### Screening of crystals that contain caesium: volume per atom and density

Calculations with PET-OMat-S in UPET 0.3.1 provided the volume per atom and density of 9 crystals that contain caesium, which are presented in the following table. The column for mean atomic mass is derived from the chemical formulae rather than from the calculations.

```
crystal                    volume per atom (Å³)  mean atomic mass (u)  density (g/cm³)
CsSrI3 (cubic perovskite)                 54.37                   120              3.7
Cs2KSbI6 (Fm-3m)                          52.98                   119              3.7
Cs2Sn2I3Br3 (Pmmm)                        45.59                   112              4.1
Cs2Zn2Br3Cl3 (P-6m2)                      32.11                    74              3.8
Cs2PtC2 (P-3m1)                           30.00                    97              5.4
CsH (CsCl type)                           28.67                    67              3.9
CsCdIF2 (Pmmm)                            27.89                    82              4.9
CsLaTi2S6 (P-6m2)                         22.45                    56              4.1
CsC8 (P6/mmm)                             14.81                    25              2.9
```

Of all entries, CsSrI3 has the largest volume per atom and CsC8 the smallest volume per atom, at 54.37 Å³ and 14.81 Å³ respectively. On the whole, a higher mean atomic mass is accompanied by a larger volume per atom. One departure from the trend concerns Cs2PtC2 and Cs2Zn2Br3Cl3. With 97 u against 74 u, Cs2PtC2 has the higher mean atomic mass, but its volume per atom (30.00 Å³) is smaller than that of Cs2Zn2Br3Cl3 (32.11 Å³). Crystals that contain iodine, 4 in number, show a mean volume per atom of 45.21 Å³, while the others show 25.61 Å³.